### Mean nearest-neighbour distance and elastic constant C13 of crystals of space group I-42d

Below are 9 crystals of space group I-42d. The mean nearest-neighbour distance and elastic constant C13 shown for them are HSE06 results from VASP 6.6.1. One column is different. The mean atomic mass comes from the formula, not from the calculations.

| crystal | mean atomic mass (u) | mean nearest-neighbour distance (Å) | C13 (GPa) |
|---|---|---|---|
| MgSiAs2 | 50.6 | 2.42 | 55 |
| Ga2SiSe | 61.6 | 2.43 | 43 |
| CdGeP2 | 61.7 | 2.39 | 58 |
| GaCuSe2 | 72.8 | 2.43 | 53 |
| MgSnAs2 | 73.2 | 2.61 | 44 |
| MgPbP2 | 73.4 | 2.56 | 45 |
| GaAgSe2 | 83.9 | 2.48 | 47 |
| Cd2SeS | 84.0 | 2.58 | 49 |
| CdSiSb2 | 96.0 | 2.65 | 41 |

CdGeP2 has the highest elastic constant C13 here, 58 GPa. CdSiSb2 has the lowest, 41 GPa. Now compare the mean nearest-neighbour distance with the elastic constant C13. Crystals whose mean nearest-neighbour distance is larger mostly have a lower elastic constant C13. This is a tendency, not a strict rule. Not every pair follows this. For Cd2SeS, the mean nearest-neighbour distance is 2.58 Å, above the 2.43 Å of Ga2SiSe. But the elastic constant C13 of Cd2SeS is 49 GPa, which is higher than the 43 GPa of Ga2SiSe.